The maximum atomic spin moment, gap between filled and empty levels and defect formation energy given here for 6 point defects in crystals that contain chlorine are calculated values (LDA, VASP 6.6.1).

| crystal | crystal structure | defect | max. spin moment of an atom (μB) | gap between filled and empty levels (eV) | defect formation energy (eV) |
|---|---|---|---|---|---|
| CsICl2 | R-3m | Cl interstitial, cell of 33 atoms | 0.32 | 0.27 | 1.145 |
| CrClO | – | Cr vacancy, sheet, cell of 23 atoms | 2.52 | 0.00 | 2.346 |
| Li3ClO | Pm-3m | Cl vacancy, cell of 39 atoms | 0.01 | 0.00 | 4.855 |
| Ba4ICl7 | Pm | Cl vacancy (site 6 of 7), cell of 23 atoms | 0.03 | 0.02 | 4.549 |
| Na3ClO | Pm-3m | Na vacancy, cell of 34 atoms | 0.24 | 0.00 | 2.959 |
| TiBrCl | P4/nmm | Cl vacancy, cell of 23 atoms | 1.68 | 0.28 | 3.501 |

With 4.855 eV, the defect formation energy of the Cl vacancy in Li3ClO is the highest in the set. With 1.145 eV, that of the Cl interstitial in CsICl2 is the lowest. A larger maximum atomic spin moment is mostly accompanied by a lower defect formation energy in this table. Although the maximum atomic spin moment of the Cr vacancy in CrClO (2.52 μB) is larger than that of the Cl interstitial in CsICl2 (0.32 μB), the defect formation energy of the Cr vacancy in CrClO (2.346 eV) is higher than that of the Cl interstitial in CsICl2 (1.145 eV).

Energies are reported for neutral defects, with atoms added or removed relative to the pure elements.